## Outward shift of the neighbours, defect formation energy and maximum shift of a host atom for a set of carbon vacancies

We calculated the outward shift of the neighbours, defect formation energy and maximum shift of a host atom of 10 carbon vacancies with PBEsol, using VASP, and collected the results in the table below.

| crystal | crystal structure | defect | mean outward shift of neighbours (Å) | defect formation energy (eV) | max. shift of a host atom (Å) |
|---|---|---|---|---|---|
| ZrHfCN | P4/mmm | C vacancy, cell of 31 atoms | 0.1 | 1.5 | 0.082 |
| Zr3HfC4 | P4/mmm | C vacancy (next to 6 Zr), cell of 31 atoms | 0.1 | 1.2 | 0.077 |
| Mg3TeC | Pm-3m | C vacancy, cell of 39 atoms | 0.1 | 1.4 | 0.063 |
| Hf2SnC | P6_3/mmc | C vacancy, cell of 31 atoms | 0.1 | 3.5 | 0.057 |
| Al4C3 | R-3m | C vacancy (6-fold site), +1.5% biaxial strain in the (0001) plane, cell of 48 atoms | 0.1 | 2.4 | 0.098 |
| LaCo2C2 | I4/mmm | C vacancy, cell of 24 atoms | 0.1 | 0.7 | 0.057 |
| Si2PbC3 | P6_3mc | C vacancy (next to 4 Si), cell of 35 atoms | 0.0 | 3.3 | 0.243 |
| Si4SnC5 | I-4 | C vacancy (next to 3 Si and 1 Sn), cell of 29 atoms | -0.1 | 3.2 | 0.282 |
| Si2C3 | I-4m2 | C vacancy (site 4 of 4), cell of 49 atoms | -0.1 | 3.2 | 0.223 |
| TaSiC2 | P6_3mc | C vacancy (next to 3 Si and 1 Ta), cell of 31 atoms | -0.1 | 1.8 | 0.323 |

Broadly speaking, the crystals whose maximum shift of a host atom is larger are the ones whose outward shift of the neighbours is smaller. One exception is the C vacancy in Si2PbC3 compared with the C vacancy in Si2C3: the C vacancy in Si2PbC3 has the larger maximum shift of a host atom of the two (0.243 Å against 0.223 Å), yet its outward shift of the neighbours is larger (0.0 Å against -0.1 Å). Among the 4 crystals that contain silicon, the mean maximum shift of a host atom comes to 0.268 Å. The other crystals reach a mean of 0.072 Å. All defects here are neutral. Their energies assume atoms are exchanged with the pure elements.